### Comparison of crystals with the antifluorite structure by lattice parameter a, density and minimum direct gap

This entry collects 7 crystals with the antifluorite structure. For each one, the lattice parameter a, density and minimum direct gap were calculated with rSCAN, and the runs were done in GPAW 26.7.0.

<table>
<tr><th>crystal</th><th>a (Å)</th><th>density (g/cm³)</th><th>minimum direct gap (eV)</th></tr>
<tr><td>Rb2Te</td><td>8.56</td><td>3.2</td><td>2.39</td></tr>
<tr><td>Na2O</td><td>5.50</td><td>2.5</td><td>2.58</td></tr>
<tr><td>Li2Se</td><td>6.00</td><td>2.9</td><td>4.00</td></tr>
<tr><td>Li2Te</td><td>6.53</td><td>3.4</td><td>3.70</td></tr>
<tr><td>Rb2Se</td><td>8.05</td><td>3.2</td><td>2.43</td></tr>
<tr><td>K2Te</td><td>8.18</td><td>2.5</td><td>2.55</td></tr>
<tr><td>Na2Te</td><td>7.30</td><td>3.0</td><td>2.55</td></tr>
</table>

There is a general tendency for a larger minimum direct gap to go with a smaller lattice parameter a. Do not expect it to hold for every pair. Compare Li2Se with Na2O. The minimum direct gap is 4.00 eV for Li2Se and 2.58 eV for Na2O, so Li2Se has the larger minimum direct gap. Even so, its lattice parameter a is larger: 6.00 Å against 5.50 Å.